Table of effective electron mass and band gap for crystals that contain indium

This entry collects the effective electron mass and band gap of 7 crystals that contain indium. The values are results of PBE calculations performed with CP2K. The crystal structures had previously been relaxed with PBEsol, and these calculations were made on the relaxed structures. The mean atomic mass given in the table is determined by the composition alone and does not derive from the calculations.

| crystal | structure | electron mass (mₑ) | band gap (eV) | mean atomic mass (u) |
|---|---|---|---|---|
| Sc3InSi4O14 | C2 | 0.7 | 4.12 | 27 |
| Al3InP4 | P-43m | 0.4 | 1.80 | 40 |
| Ga5InN6 | Cm | 0.1 | 1.28 | 46 |
| YScInN3 | Cm | 0.3 | 0.98 | 48 |
| GaIn2P3 | Cm | 0.1 | 0.80 | 65 |
| Al5Ga2InSb2As6 | Pm | 0.1 | 0.62 | 68 |
| Zn2Al3InSe8 | C2 | 0.2 | 1.80 | 68 |

Crystals with a larger band gap tend, on the whole, to have a larger effective electron mass as well. Compare Ga5InN6 and YScInN3: the band gap is larger for Ga5InN6 (1.28 eV against 0.98 eV), whereas the effective electron mass of Ga5InN6 is smaller (0.1 mₑ against 0.3 mₑ). This does not follow the tendency. The mean effective electron mass is 0.1 mₑ for the 3 crystals that contain gallium, as against 0.4 mₑ for the rest of the table.